**Minimum direct gaps for a set of crystals that contain tungsten**

The minimum direct gaps listed here for 10 crystals that contain tungsten are calculated values (PBE, CP2K). Geometries come from an earlier relaxation with PBE+D3(BJ). The mean atomic mass is given by the formula rather than calculated.

```
crystal,structure,minimum direct gap (eV),mean atomic mass (u)
WTeSe,P6_3mc,1.40,130.14
WTeSe,R3m,1.45,130.14
W3MoTe3Se5,Pm,0.77,118.76
WTeS,R3m,1.66,114.50
W4Se7S,P3m1,1.10,110.02
WMoSe3S,P3m1,1.49,91.46
W3SeS5,Cm,1.22,87.87
W4SeS7,P3m1,1.36,86.56
WMoS4,Pmmn,1.49,68.01
WMo3S8,Cm,1.43,60.68
```

WTeS has the largest minimum direct gap in the table (1.66 eV), and W3MoTe3Se5 has the smallest minimum direct gap (0.77 eV). The table shows no clear relation between mean atomic mass and minimum direct gap. Averaged over the 7 crystals that contain selenium, the minimum direct gap is 1.26 eV, against 1.53 eV for the rest.